### Crystals that contain nickel compared by density of states near the Fermi level, volume per atom and density

Each row is one of 13 crystals that contain nickel, with its calculated density of states near the Fermi level, volume per atom and density. The method was PBEsol, and the program was GPAW.

| crystal | structure | DOS within 0.2 eV of the Fermi level (states/eV per atom) | volume per atom (Å³) | density (g/cm³) |
|---|---|---|---|---|
| NiPtW | Imm2 | 0.6 | 13.6 | 17.82 |
| NiW | Pmm2 | 0.9 | 13.1 | 15.37 |
| NiIrGe2 | P2_1/m | 0.3 | 14.5 | 11.37 |
| Al4NiIr2Ru | Cmmm | 0.3 | 13.0 | 10.43 |
| Ni2AgSn | Heusler | 0.5 | 14.1 | 10.14 |
| InNiPd | P4/nmm | 0.6 | 15.6 | 9.94 |
| NiCu4Ag | Pm | 0.4 | 12.2 | 9.57 |
| CoNiCu | P3m1 | 1.0 | 10.8 | 9.33 |
| Ti2NiRh | P4/mmm | 1.2 | 13.8 | 7.74 |
| Al3Ni2Cu3 | C2/m | 0.3 | 12.3 | 6.58 |
| NiSe | wurtzite | 1.0 | 17.9 | 6.39 |
| Ni2NCl | P3m1 | 0.8 | 12.8 | 5.42 |
| ZnAl4Ni | I422 | 0.4 | 14.6 | 4.39 |

No clear link between volume per atom and density of states near the Fermi level appears here. The volume per atom of NiSe is the largest here, at 17.9 Å³. That of CoNiCu is the smallest, at 10.8 Å³. Compare Al4NiIr2Ru (volume per atom 13.0 Å³, density of states near the Fermi level 0.3 states/eV per atom) with Ni2NCl (volume per atom 12.8 Å³, density of states near the Fermi level 0.8 states/eV per atom). The volume per atom is nearly equal, the density of states near the Fermi level is not.